### Point defects in crystals that contain nickel: change in volume per atom and maximum atomic spin moment

The table lists change in volume per atom and maximum atomic spin moment for 10 point defects in crystals that contain nickel. All values were calculated with r2SCAN in the unnamed code.

| crystal | crystal structure | defect | change in volume (%) | max. spin moment of an atom (μB) |
|---|---|---|---|---|
| InNi3 | Cu3Au type | Pt-doped, cell of 32 atoms | 1.419 | 0.38 |
| NiPt3 | Cu3Au type | 16.7% Zn | -2.050 | 0.90 |
| Ta2NiO6 | P4_2/mnm | Cu-doped, cell of 36 atoms | 0.267 | 1.69 |
| AlNi | CsCl type | Co-doped, cell of 32 atoms | -0.365 | 2.06 |
| MnNiF6 | R-3 | Ti-doped, cell of 32 atoms | 2.233 | 2.66 |
| FeNi | P4/mmm | Au-doped, cell of 32 atoms | 2.149 | 2.99 |
| CoNiB | Ima2 | 25% Mn | 2.499 | 3.13 |
| Mn2CoNi9 | P4/mmm | Mo-doped, cell of 48 atoms | 0.618 | 3.71 |
| MnNi | CsCl type | Fe-doped, cell of 32 atoms | -0.321 | 3.87 |
| MnNi3O4 | P2/m | Al-doped, cell of 32 atoms | -1.142 | 4.11 |

The change in volume per atom does not follow the maximum atomic spin moment in any clear way.